Calculated mean nearest-neighbour distance and work function are given here for 17 films that contain germanium. The method is LDA, and the program is the unnamed code.

\begin{tabular}{lrrrr}
\hline
crystal & crystal structure & film & mean nearest-neighbour distance (Å) & work function (eV) \\
\hline
Pa3Ge2C4(001) & – & 9 Å, Ge at the surface & 1.9668 & 5.1 \\
TaGeC2(10-10) & P6\_3mc & 14.1 Å & 1.9742 & 5.0 \\
Ni3SiGe2(100) & – & 8 Å, Si at the surface & 2.2809 & 5.0 \\
Si4Ge3C(010) & Cm & 9.2 Å & 2.1134 & 4.9 \\
TiGe2(100) & Fddd & 4.9 Å & 2.3937 & 4.9 \\
Si3GeSnC3(11-20) & P3m1 & 5.0 Å & 1.9106 & 4.8 \\
CoGe(100) & C2/m & 5.6 Å & 2.3114 & 4.8 \\
WSiGe(010) & Cmmm & 4.0 Å & 2.5322 & 4.7 \\
TaSiGe(0001) & – & 9 Å, Si at the surface & 2.5305 & 4.6 \\
Si3Ge3Sn2C2(11-20) & R3m & 7.4 Å & 2.1234 & 4.6 \\
TaGe2(0001) & – & 9 Å, Ge at the surface & 2.5856 & 4.6 \\
GeSn(11-20) & NiAs type & 9.7 Å & 2.7884 & 4.6 \\
NiPdGe2(010) & Pmc2\_1 & 5.9 Å & 2.3840 & 4.6 \\
TaAlGe(0001) & – & 9 Å, Al at the surface & 2.6144 & 4.4 \\
LaCo2Ge(11-20) & R-3m & 8.1 Å & 2.3951 & 3.8 \\
CaGdGe2(001) & – & 8 Å, Gd at the surface & 2.7667 & 3.4 \\
BaGe2Sn(001) & Cmcm & 5.2 Å & 2.8255 & 3.1 \\
\hline
\end{tabular}

Crystals with a larger work function mostly have a smaller mean nearest-neighbour distance. The rule has exceptions. Compare Ni3SiGe2(100) with Si3GeSnC3(11-20). The work function of Ni3SiGe2(100) is larger: 5.0 eV against 4.8 eV. The mean nearest-neighbour distance of Ni3SiGe2(100) is larger: 2.2809 Å against 1.9106 Å. The tendency also fails for TiGe2(100) and Si3Ge3Sn2C2(11-20). TiGe2(100) has the larger work function, with 4.9 eV compared with 4.6 eV. Its mean nearest-neighbour distance of 2.3937 Å is nonetheless larger than the value of 2.1234 Å for Si3Ge3Sn2C2(11-20). At 2.8255 Å, BaGe2Sn(001) has the largest mean nearest-neighbour distance in the table. At the other end stands Si3GeSnC3(11-20), with 1.9106 Å.